### Density of states near the Fermi level and maximum atomic spin moment of point defects in crystals that contain molybdenum

The density of states near the Fermi level and maximum atomic spin moment of 7 point defects in crystals that contain molybdenum in this table come from PBE calculations in VASP.

```
crystal      crystal structure                       defect  DOS within 0.4 eV of the Fermi level (states/eV per atom)  max. spin moment of an atom (μB)
Al2Fe3Mo3C2              P-4m2                     8.33% Cr                                                       0.85                               1.8
Mo                         bcc                     6.25% Fe                                                       0.70                               2.3
CrMo3N4                  P-6m2   Mn-doped, cell of 32 atoms                                                       0.55                               2.5
TiMoN2                    P3m1                      6.25% P                                                       0.52                               0.2
VMoN2                 P6_3/mmc  V vacancy, cell of 31 atoms                                                       0.41                               0.5
Cr3MoO8                     Pm                      12.5% N                                                       0.34                               2.5
Al5CuWMo                P4/mmm   Co-doped, cell of 32 atoms                                                       0.29                               1.7
```

The density of states near the Fermi level is highest for Al2Fe3Mo3C2 with 8.33% Cr, at 0.85 states/eV per atom, and lowest for Co-doped Al5CuWMo, at 0.29 states/eV per atom. The maximum atomic spin moment does not follow the density of states near the Fermi level in any clear way here.